# Table of distance to the site's neighbours and substitution energy for point defects in crystals that contain titanium

This entry covers 10 point defects in crystals that contain titanium. Their distance to the site's neighbours and substitution energy come from PET-OMAD-S calculations run in UPET 0.3.1.

```
crystal,crystal structure,defect,mean distance to neighbours (Å),substitution energy (eV)
ZrTiInN,P-6m2,"Pb-doped, cell of 32 atoms",3.08,0.382
Ti2GaC,P6_3/mmc,"Si-doped, cell of 32 atoms",2.90,-0.258
TiTaSi4,F222,"Zr-doped, cell of 36 atoms",2.87,0.212
TiSi,Cmmm,"Sc-doped, cell of 32 atoms",2.78,0.189
Ti3Al8Mo,Imm2,"Zn-doped, cell of 24 atoms",2.78,0.119
Ti3SiC2,P6_3/mmc,"Al-doped, cell of 48 atoms",2.74,0.552
Ti2AlN,P6_3/mmc,"Sn-doped, cell of 32 atoms",2.48,3.962
TiN,I4/mmm,"Se-doped, −0.75% biaxial strain in the (001) plane, cell of 32 atoms",2.33,5.663
ZrTi3N4,Pm-3m,"Mo-doped, cell of 32 atoms",2.12,2.877
Ti2GeC,P6_3/mmc,"V-doped, cell of 32 atoms",2.04,0.675
```

Pb-doped ZrTiInN has the largest distance to the site's neighbours in the table, at 3.08 Å, and V-doped Ti2GeC the smallest, at 2.04 Å. The distance to the site's neighbours mostly falls as the substitution energy rises. It does not hold for Pb-doped ZrTiInN and Zn-doped Ti3Al8Mo. Here the crystal with the higher substitution energy, Pb-doped ZrTiInN (0.382 eV against 0.119 eV), is also the one whose distance to the site's neighbours is larger (3.08 Å against 2.78 Å).

The defect energies are for neutral defects and for atoms exchanged with the pure elements.